### Calculated band gaps of crystals that contain sulfur

Calculations with r2SCANh in VASP were made for 13 crystals that contain sulfur, and the band gaps obtained from them are listed below. The calculations started from structures that had already been relaxed with PBE. No calculation was needed for the mean atomic mass, which was obtained from the formula of each crystal.

| crystal | structure | mean atomic mass (u) | band gap (eV) |
|---|---|---|---|
| Pb2SeS | R-3m | 131 | 1.1 |
| Zn3Hg3Te2Se3S | P31m | 110 | 0.8 |
| TiP2S6 | Fdd2 | 34 | 2.3 |
| SiTeS | I2_12_12_1 | 63 | 2.0 |
| MgCd5Te3S3 | Pm | 89 | 1.6 |
| Sc2PbS4 | Pnma | 61 | 2.6 |
| In2S3 | Imm2 | 65 | 1.8 |
| MgZn2Se2S | P-3m1 | 58 | 1.0 |
| Pb2SeS | C2/m | 131 | 1.1 |
| Zn4SeS3 | Amm2 | 55 | 2.8 |
| SiS2 | I-42d | 31 | 4.3 |
| Zn3CdSeS3 | Amm2 | 60 | 2.1 |
| MgSn2Se2S | P-3m1 | 75 | 0.6 |

- Among the crystals of the table, SiS2 had the largest band gap, at 4.3 eV, and MgSn2Se2S the smallest, at 0.6 eV.
- As a tendency, the mean atomic mass decreased across the table as the band gap increased.
- One exception was In2S3: its band gap was larger than that of MgZn2Se2S (1.8 eV against 1.0 eV), yet its mean atomic mass, 65 u, was higher than the 58 u of MgZn2Se2S.
- Averaged over the 7 crystals that contain selenium, the band gap came to 1.4 eV, against 2.4 eV for the remaining crystals.